Below, the band gaps are listed for 9 crystals that contain caesium. These values were obtained from calculations with LDA in Quantum ESPRESSO 7.5. Structural relaxation had been carried out beforehand with r2SCAN. The column with the mean atomic mass is given by the formula alone and is not a calculated result.

<table>
<tr><th>crystal</th><th>structure</th><th>band gap (eV)</th><th>mean atomic mass (u)</th></tr>
<tr><td>CsPt2S3</td><td>R-3m</td><td>1.20</td><td>103.21</td></tr>
<tr><td>Cs2PtC2</td><td>P-3m1</td><td>1.17</td><td>96.98</td></tr>
<tr><td>CsKPO3F</td><td>Pnma</td><td>4.54</td><td>38.57</td></tr>
<tr><td>Cs2O</td><td>Pnnm</td><td>0.79</td><td>93.94</td></tr>
<tr><td>CsSnI3</td><td>cubic perovskite</td><td>0.36</td><td>126.46</td></tr>
<tr><td>CsPbBr3</td><td>cubic perovskite</td><td>1.52</td><td>115.96</td></tr>
<tr><td>Cs2O</td><td>R-3m</td><td>0.80</td><td>93.94</td></tr>
<tr><td>Cs2PO3F</td><td>Pnma</td><td>4.36</td><td>51.97</td></tr>
<tr><td>CsN3</td><td>I4/mcm</td><td>0.00</td><td>43.73</td></tr>
</table>

No clear tendency is found when the band gap is compared with the mean atomic mass in this set. A mean band gap of 2.62 eV is found for the 4 crystals that contain oxygen, compared with 0.85 eV for the rest.